### C-axis product of resistivity and mean free path and Drude plasma energy of crystals of three elements

The table below lists the c-axis product of resistivity and mean free path and Drude plasma energy of 9 crystals of three elements, calculated with rev-vdW-DF2 in VASP 6.6.1. Mean atomic masses were not computed in this study but derived from the formulas.

```
crystal   structure  c-axis product of resistivity and mean free path (×10⁻¹⁶ Ω m²)  Drude plasma energy (eV)  mean atomic mass (u)
TiMoSe4       P-3m1                                                         604.050                       2.6                    77
ZrMoTe4       P-6m2                                                         378.830                       1.9                   116
NaAl2As2       R-3m                                                         116.888                       3.1                    45
TiPdTe4       P-3m1                                                          60.982                       2.6                   111
HfPdTe4       P-3m1                                                          59.840                       2.5                   133
ZrPdTe4       P-3m1                                                          58.496                       2.7                   118
NaSn2As2       R-3m                                                          48.921                       2.8                    82
NaMg2As2       R-3m                                                          12.568                       3.2                    44
ZrTaC2       P4/mmm                                                           9.313                       6.3                    74
```

On the whole, the larger the c-axis product of resistivity and mean free path, the lower the Drude plasma energy. NaAl2As2 goes against the trend when set beside HfPdTe4. Its c-axis product of resistivity and mean free path is larger, 116.888 ×10⁻¹⁶ Ω m² against 59.840 ×10⁻¹⁶ Ω m², while its Drude plasma energy is higher, 3.1 eV against 2.5 eV.